The table below lists density of states near the Fermi level and work function for 16 films that contain ruthenium. All values were calculated with PBEsol in VASP.

| crystal | crystal structure | film | DOS within 0.2 eV of the Fermi level (states/eV per atom) | work function (eV) |
|---|---|---|---|---|
| Al4RuMo(100) | Cmmm | 4.5 Å | 0.889 | 4.48 |
| TiAlNiRu(110) | P4mm | 4.3 Å | 0.747 | 4.61 |
| FeCoRu(010) | – | 8 Å, Ru at the surface | 1.317 | 5.08 |
| Al6Co2NiRu3(10-10) | P-3m1 | 7.1 Å | 0.812 | 4.60 |
| CoNiPtRu(110) | P4mm | 7.4 Å | 1.520 | 5.18 |
| BaSrRuO4(100) | I4mm | 9.7 Å | 0.689 | 3.03 |
| RhRu2(001) | Cmcm | 8.5 Å | 1.261 | 5.23 |
| NiRuGe4(11-20) | R-3m | 4.1 Å | 0.462 | 4.55 |
| Hf3Ga2Ru5(110) | – | 11 Å, Ga at the surface | 0.358 | 4.58 |
| Al5Ni2IrRu2(110) | P4mm | 6.3 Å | 0.620 | 4.86 |
| Ru2AsP(010) | Pmn2_1 | 11.2 Å | 0.810 | 4.67 |
| Fe2Ni3Ru(110) | P4/mmm | 5.3 Å | 1.099 | 4.79 |
| AgRu3(110) | P4/mmm | 3.8 Å | 1.762 | 4.94 |
| FeCo2Ru(001) | – | 8 Å, Ru at the surface | 1.089 | 5.03 |
| TaNb2Ru9(0001) | P-3m1 | 20.0 Å | 1.083 | 4.79 |
| IrRuGe2(010) | Pmn2_1 | 5.9 Å | 1.214 | 4.99 |

The work function ranges from 3.03 eV for BaSrRuO4(100) to 5.23 eV for RhRu2(001). Crystals with a higher density of states near the Fermi level mostly have a larger work function as well. It is a tendency, not a strict rule. Al4RuMo(100) and Al5Ni2IrRu2(110) go against this. Al4RuMo(100) has the higher density of states near the Fermi level, 0.889 states/eV per atom against 0.620 states/eV per atom. Yet its work function is smaller, 4.48 eV against 4.86 eV.